**Density, minimum direct gap and mean nearest-neighbour distance for a set of crystals of space group P6_3/mmc**

The following table gathers calculated density, minimum direct gap and mean nearest-neighbour distance for 10 crystals of space group P6_3/mmc. The calculations were performed in SIESTA at the PW91 level. It should be borne in mind that the mean atomic mass follows from the formula rather than from the calculations.

```
crystal  density (g/cm³)  minimum direct gap (eV)  mean atomic mass (u)  mean nearest-neighbour distance (Å)
SiO2                1.88                     5.95                    20                                 1.63
GeO2                2.64                     1.81                    35                                 1.75
InCuO2              6.05                     0.49                    53                                 1.95
SnO2                2.73                     0.69                    50                                 1.95
MgO                 2.89                     3.15                    20                                 2.05
ScN                 3.61                     1.15                    29                                 2.15
NaNbO2              5.47                     1.60                    37                                 2.21
Si                  2.24                     0.95                    28                                 2.38
LiNbS2              4.21                     1.56                    41                                 2.53
Na2S                2.06                     1.65                    26                                 2.86
```

The minimum direct gap does not appear to follow the mean nearest-neighbour distance in any consistent way here.